**Table of band gap and effective electron mass for crystals that contain hafnium**

The following table gathers 12 crystals that contain hafnium, together with their band gap and effective electron mass as calculated at the LDA+U level in SIESTA. Before these calculations, all structures were relaxed with a different method, r2SCAN.

| crystal | band gap (eV) | electron mass (mₑ) |
|---|---|---|
| Sr2HfTiO6 (I4/m) | 2.892 | 0.72 |
| BaSrHfTiO6 (Pmm2) | 2.724 | 0.63 |
| HfSi2GeO8 (P-1) | 2.561 | 0.50 |
| HfTiO4 (Pc) | 3.098 | 1.72 |
| Sr2HfTiO6 (P4mm) | 2.797 | 0.64 |
| ZrHfO4 (Pc) | 3.746 | 1.84 |
| HfPbO3 (cubic perovskite) | 2.357 | 0.27 |
| Sr2HfTiO6 (Amm2) | 2.816 | 1.83 |
| HfGe3O8 (C2/m) | 1.794 | 0.29 |
| Sr3HfTiO7 (I4mm) | 2.125 | 0.71 |
| HfSnO4 (Pnc2) | 2.842 | 0.43 |
| Sr2HfTiO6 (Pmm2) | 2.595 | 1.28 |

Crystals with a larger effective electron mass tend to have a larger band gap as well. You can see an exception in Sr3HfTiO7 and HfSnO4: Sr3HfTiO7 has the larger effective electron mass of the two, 0.71 mₑ compared with 0.43 mₑ, and still its band gap (2.125 eV) is smaller than that of HfSnO4 (2.842 eV).

As for the effective electron mass, the two ends of the range are marked by ZrHfO4 with 1.84 mₑ and by HfPbO3 with 0.27 mₑ. ZrHfO4 and Sr2HfTiO6 (Amm2) have nearly equal effective electron masses, 1.84 mₑ and 1.83 mₑ, yet quite different band gaps, 3.746 eV and 2.816 eV.